Values of elastic constant C33, elastic constant C13, elastic constant C44 and elastic constant C12 for crystals of space group P4/mmm that contain copper

Calculations with PBE in GPAW 26.7.0 yield the elastic constant C33, elastic constant C13, elastic constant C44 and elastic constant C12 of the 10 crystals of space group P4/mmm that contain copper in the table.

<table>
<tr><th>crystal</th><th>C33 (GPa)</th><th>C13 (GPa)</th><th>C44 (GPa)</th><th>C12 (GPa)</th></tr>
<tr><td>NaCuBr2</td><td>51.1</td><td>23.23</td><td>12.11</td><td>24</td></tr>
<tr><td>CuAgCl2</td><td>55.3</td><td>45.26</td><td>7.12</td><td>43</td></tr>
<tr><td>NaCuCl2</td><td>60.1</td><td>28.05</td><td>14.16</td><td>29</td></tr>
<tr><td>NaCuF2</td><td>97.1</td><td>53.02</td><td>20.22</td><td>55</td></tr>
<tr><td>CuAu</td><td>151.6</td><td>126.18</td><td>54.24</td><td>113</td></tr>
<tr><td>NiCu</td><td>216.3</td><td>146.29</td><td>97.76</td><td>92</td></tr>
<tr><td>NbCu</td><td>226.6</td><td>128.99</td><td>102.07</td><td>126</td></tr>
<tr><td>TaCu</td><td>235.8</td><td>140.10</td><td>100.68</td><td>160</td></tr>
<tr><td>CuRe</td><td>286.5</td><td>173.62</td><td>129.23</td><td>235</td></tr>
<tr><td>CuGePF</td><td>293.2</td><td>47.94</td><td>29.02</td><td>31</td></tr>
</table>

In the table, the highest elastic constant C13 belongs to CuRe (173.62 GPa) and the lowest elastic constant C13 to NaCuBr2 (23.23 GPa). On the whole, the elastic constant C12 rises with the elastic constant C13, though not in every case.

An exception is NiCu: its elastic constant C13 is higher than that of NbCu (146.29 GPa against 128.99 GPa), yet its elastic constant C12 is lower (92 GPa against 126 GPa). The series NaCuF2 53.02 GPa, NaCuCl2 28.05 GPa, NaCuBr2 23.23 GPa changes one element down a group, and the elastic constant C13 decreases at each step. Among the crystals, 3 contain sodium. Their mean elastic constant C13 is 34.77 GPa, that of the others 115.48 GPa.